### Point defects in crystals that contain cobalt, computed density of states near the Fermi level and maximum atomic spin moment

Listed here are 8 point defects in crystals that contain cobalt together with their density of states near the Fermi level and maximum atomic spin moment, each calculated with r2SCAN in the unnamed plane-wave code. The structures used here are those obtained from a relaxation with PBEsol.

```
crystal      crystal structure                        defect  DOS within 0.4 eV of the Fermi level (states/eV per atom)  max. spin moment of an atom (μB)
Ba3SrCo4O12                 Pm                      12.5% Fe                                                        0.3                               2.1
Co3Ag3Sb2                 P4mm                      12.5% Sn                                                        0.5                               2.0
AlCo2                    P-3m1  Al vacancy, cell of 35 atoms                                                        0.6                               2.2
ZrTiCoSi2                I-4m2    Nb-doped, cell of 25 atoms                                                        0.6                               1.3
ThCo2Si2                I4/mmm    Al-doped, cell of 25 atoms                                                        0.6                               0.7
Co                         hcp                      6.25% Zn                                                        0.8                               1.9
HfCo2              cubic Laves    Ni-doped, cell of 24 atoms                                                        0.8                               1.3
CoRh                   WC type    Ru-doped, cell of 36 atoms                                                        0.9                               2.2
```

Comparing the maximum atomic spin moment with the density of states near the Fermi level across the table reveals no clear pattern. The density of states near the Fermi level ranges from 0.3 states/eV per atom for Ba3SrCo4O12 with 12.5% Fe to 0.9 states/eV per atom for Ru-doped CoRh.